### Computed values for films with (110) faces: net spin moment per atom and density of states near the Fermi level

What follows is a table of 9 films with (110) faces. The net spin moment per atom and density of states near the Fermi level given for each were calculated in FLEUR MaX-R8.1 with PBE. The crystal structures had been relaxed beforehand with another method, PBEsol.

| crystal | crystal structure | film | net moment per atom (μB) | DOS within 0.2 eV of the Fermi level (states/eV per atom) |
|---|---|---|---|---|
| FePd(110) | P4/mmm | 9.4 Å | 1.69 | 0.870 |
| Fe3Co5Mo2(110) | – | 10 Å, Mo at the surface | 1.50 | 1.130 |
| FeCo(110) | CsCl type | 7.9 Å | 2.22 | 0.658 |
| MnCoNiPd(110) | – | 8 Å, Co at the surface | 1.63 | 1.031 |
| FePt(110) | P4/mmm | 5.7 Å | 1.75 | 0.982 |
| Co(110) | fcc | 8.6 Å | 1.69 | 1.093 |
| CoPt(110) | P4/mmm | 11.3 Å | 1.14 | 1.308 |
| V2PtIr(110) | – | 8 Å, Pt at the surface | 0.15 | 1.257 |
| MnNi(110) | CsCl type | 4.1 Å | 2.22 | 0.664 |

The highest density of states near the Fermi level in the table belongs to CoPt(110) (1.308 states/eV per atom), the lowest to FeCo(110) (0.658 states/eV per atom). Crystals with a higher density of states near the Fermi level tend to have a smaller net spin moment per atom, though the rule is not without exceptions. FePt(110) is an exception: its density of states near the Fermi level is higher than that of FePd(110) (0.982 states/eV per atom against 0.870 states/eV per atom), yet its net spin moment per atom is larger, 1.75 μB against 1.69 μB.